Calculations with HSE03 in VASP give the ionisation energy and band gap of 6 sheets that contain magnesium, collected in the table. These calculations start from structures relaxed with PBEsol.

| crystal | ionisation energy (eV) | band gap (eV) |
|---|---|---|
| MgNiBr3Cl | 7.346 | 3.20 |
| MgO | 5.817 | 4.02 |
| MgZnBr4 | 7.818 | 4.70 |
| Mg2Zn2Br7Cl | 7.868 | 4.82 |
| MgZnBrCl3 | 8.174 | 5.36 |
| MgZnCl4 | 8.709 | 6.00 |

Crystals with a higher ionisation energy tend to have a larger band gap as well. MgNiBr3Cl departs from this trend: its ionisation energy of 7.346 eV exceeds the 5.817 eV of MgO, yet its band gap of 3.20 eV is smaller than the 4.02 eV of MgO.